**Computed minimum optical phonon frequency and volume per atom for crystals of space group Immm**

For each of 8 crystals of space group Immm, the table shows the minimum optical phonon frequency and volume per atom. These are calculated values (PET-MAD-S 1.6, UPET).

```
crystal   min. optical phonon at Γ (cm⁻¹)  volume per atom (Å³)
TiNb4N5                               −34                 10.51
Na2NiO2                               144                 12.18
Ag2PtH2                               −32                 11.90
Pb5Se4S                               −46                 29.02
SnPb2Se3                              −75                 28.92
Sn5Se4S                              −106                 26.89
Al2InN3                              −132                  9.75
Ge5Se4S                              −143                 21.92
```

By minimum optical phonon frequency, Na2NiO2 comes out on top with 144 cm⁻¹ and Ge5Se4S at the bottom with −143 cm⁻¹. There is no obvious link between the minimum optical phonon frequency and the volume per atom here. Going down the group, the minimum optical phonon frequency rises at each step: Ge5Se4S −143 cm⁻¹, Sn5Se4S −106 cm⁻¹, Pb5Se4S −46 cm⁻¹. The mean minimum optical phonon frequency is −92 cm⁻¹ among the 4 crystals that contain selenium and −14 cm⁻¹ among the others. Negative values in the table are imaginary frequencies. Where one shows up, the structure is not stable as given.